### Table of minimum direct gaps for crystals of space group P3_121

Here are 14 crystals of space group P3_121 with their minimum direct gaps, calculated with HSE06@PBE using GPAW. Before these calculations, I relaxed the structures with PBE. As for the mean atomic mass, that is taken from the formula rather than calculated.

| crystal | mean atomic mass (u) | minimum direct gap (eV) |
|---|---|---|
| BeF2 | 15.67 | 10.61 |
| BeCl2 | 26.64 | 7.91 |
| AlPO4 | 20.33 | 7.53 |
| BeH2 | 3.68 | 7.46 |
| GaPO4 | 27.45 | 6.45 |
| BeBr2 | 56.27 | 6.24 |
| GaAsO4 | 34.77 | 4.99 |
| AlSbO4 | 35.46 | 4.51 |
| GaSbO4 | 42.58 | 3.92 |
| S | 32.06 | 3.67 |
| AlBiO4 | 49.99 | 2.84 |
| GaBiO4 | 57.12 | 2.43 |
| Se | 78.97 | 1.89 |
| HgTe | 164.09 | 1.23 |

Looking at minimum direct gap, BeF2 comes out highest at 10.61 eV and HgTe lowest at 1.23 eV. Crystals with a higher mean atomic mass mostly have a smaller minimum direct gap, though not in every case.

BeBr2 and S go the other way. The mean atomic mass is 56.27 u for BeBr2 and 32.06 u for S, so higher for BeBr2, but the minimum direct gap of BeBr2 is larger, 6.24 eV against 3.67 eV. Likewise, BeCl2 has a higher mean atomic mass than BeH2, 26.64 u against 3.68 u, but a larger minimum direct gap, 7.91 eV against 7.46 eV. BeBr2 and GaBiO4 have nearly the same mean atomic mass (56.27 u and 57.12 u), but clearly different values of the minimum direct gap: 6.24 eV against 2.43 eV. Averaged over the 4 crystals that contain beryllium, the minimum direct gap comes to 8.05 eV. For the rest it is 3.95 eV.